Calculated electron affinity, band gap and ionisation energy for films that contain aluminium

The electron affinity, band gap and ionisation energy shown here for 15 films that contain aluminium were obtained by calculation, with PBE0@PBE as the method and GPAW 26.7.0 as the program. For the structures themselves we relied on a previous relaxation with r2SCAN.

```
crystal            crystal structure    film  electron affinity (eV)  band gap (eV)  ionisation energy (eV)
Cs3AlF6(110)                   Fm-3m  13.0 Å                   0.916            7.7                   8.582
Al2Si2O7(001)                   C2/c  13.2 Å                   1.131            7.2                   8.318
Al2SiGeO7(010)                    Cm   7.8 Å                   3.544            5.6                   9.096
Ga3AlN4(010)                      Cm   6.3 Å                   3.080            4.0                   7.083
Al2Se3(010)                       Cc  13.4 Å                   3.462            3.6                   7.064
AlGa4InN6(010)                    Cm  14.7 Å                   3.603            3.6                   7.182
Al2GaInN4(010)                    Cm   8.1 Å                   3.296            3.4                   6.681
AlGaIn2P4(010)                    Cm   4.0 Å                   3.046            3.4                   6.397
InAlSb2(11-20)                  P3m1   4.5 Å                   3.163            2.7                   5.893
Al2InBP4(11-20)                 P3m1   7.5 Å                   3.305            2.7                   6.029
AlAs(110)                zinc blende   8.0 Å                   3.661            2.5                   6.150
AlGaInAs3(010)                  Imm2  10.3 Å                   3.632            2.1                   5.691
Al4SbAs2P(11-20)                P3m1   6.1 Å                   3.904            2.0                   5.925
Al2SbAs(11-20)                   R3m  10.5 Å                   3.904            1.8                   5.669
Al2GaInSbAs3(010)                 Cm   6.2 Å                   4.222            1.6                   5.784
```

As a rule, though not a strict one, the crystals with a larger band gap are also those with a higher ionisation energy. One exception is InAlSb2(11-20) compared with AlAs(110). Although the band gap of InAlSb2(11-20) is larger, at 2.7 eV against 2.5 eV, its ionisation energy of 5.893 eV is lower than the 6.150 eV of AlAs(110). The largest band gap in the table belongs to Cs3AlF6(110), at 7.7 eV, and the smallest to Al2GaInSbAs3(010), at 1.6 eV.